For 7 crystals that contain titanium, the volume per atom, density and formation energy were calculated with MACE-MPA-0 using MACE. The results are given below. The mean atomic mass in the table is taken from the chemical formula, not from the calculations.

```
crystal      structure  volume per atom (Å³)  mean atomic mass (u)  density (g/cm³)  formation energy (eV/atom)
TiNbAl6           C2/m                 15.51                    38            4.051                       −0.42
TiSi3O8          P-43m                  8.08                    22            4.454                       −2.12
NaLaTi2Se6        Amm2                 25.49                    73            4.765                       −1.18
BaTiO3            P4mm                 13.44                    47            5.764                       −3.23
Ba3ZrTi2O9      P4/mmm                 13.92                    50            5.910                       −3.26
Ba4Ti5PbO15     P4/mmm                 13.00                    49            6.314                       −3.06
Hf2TiMoSi4        Pmm2                 16.38                    77            7.771                       −0.40
```

- The mean atomic mass and the volume per atom generally rise together across the table.
- The tendency does not hold for Ba4Ti5PbO15 and TiNbAl6. The mean atomic mass of Ba4Ti5PbO15 is higher, 49 u against 38 u, but its volume per atom, 13.00 Å³, is smaller than that of TiNbAl6, 15.51 Å³.
- The 4 crystals that contain oxygen have a mean volume per atom of 12.11 Å³, the others one of 19.13 Å³.
- The largest volume per atom in the table belongs to NaLaTi2Se6, at 25.49 Å³. The smallest volume per atom belongs to TiSi3O8, at 8.08 Å³.